Calculated density of states near the Fermi level, distance to the site's neighbours and change in volume per atom for point defects in crystals that contain silicon

For 11 point defects in crystals that contain silicon, PBEsol calculations in VASP 6.6.1 yield the density of states near the Fermi level, distance to the site's neighbours and change in volume per atom shown in the table.

| crystal | crystal structure | defect | DOS within 0.4 eV of the Fermi level (states/eV per atom) | mean distance to neighbours (Å) | change in volume (%) |
|---|---|---|---|---|---|
| VPtSi | half-Heusler | 25% Al | 0.74 | 2.5344 | 0.714 |
| Ni3Si | R-3m | 4.17% Au, +1.2% biaxial strain in the (111) plane | 0.48 | 2.5480 | 1.281 |
| CoSi2 | fluorite | Ge-doped, cell of 24 atoms | 0.35 | 2.3350 | 0.887 |
| CoNi3Si4 | R3 | Pt-doped, cell of 32 atoms | 0.33 | 2.4973 | 2.363 |
| SrAg2Si2 | I4/mmm | 10% Cu | 0.30 | 2.4723 | -1.323 |
| Ni2PtIrSi4 | Pm | 6.25% As | 0.28 | 2.5541 | 0.836 |
| NiSi | Pnma | 25% Ge | 0.28 | 2.4678 | 2.800 |
| PdPt3Si4 | Pm | 16.7% Ni, +1% biaxial strain in the (010) plane | 0.27 | 2.6005 | -1.862 |
| Pt2SiGe | Pm | 12.5% Al | 0.26 | 2.6707 | 0.117 |
| CaIn2Si2 | P4mm | 25% Pb | 0.22 | 3.1859 | 3.313 |
| Si4GeSn3 | P-43m | 6.25% Ga | 0.17 | 2.5607 | 0.310 |

VPtSi with 25% Al tops the table in density of states near the Fermi level with 0.74 states/eV per atom. Si4GeSn3 with 6.25% Ga sits at the bottom with 0.17 states/eV per atom. The distance to the site's neighbours and the density of states near the Fermi level mostly move in opposite directions across the table. Ni3Si with 4.17% Au and NiSi with 25% Ge go the other way. Ni3Si with 4.17% Au has the larger distance to the site's neighbours, 2.5480 Å against 2.4678 Å, and still its density of states near the Fermi level is higher, 0.48 states/eV per atom against 0.28 states/eV per atom. Similar distances to the site's neighbours, 2.5344 Å for VPtSi with 25% Al and 2.5480 Å for Ni3Si with 4.17% Au, go with distinct densities of states near the Fermi level, 0.74 states/eV per atom and 0.48 states/eV per atom.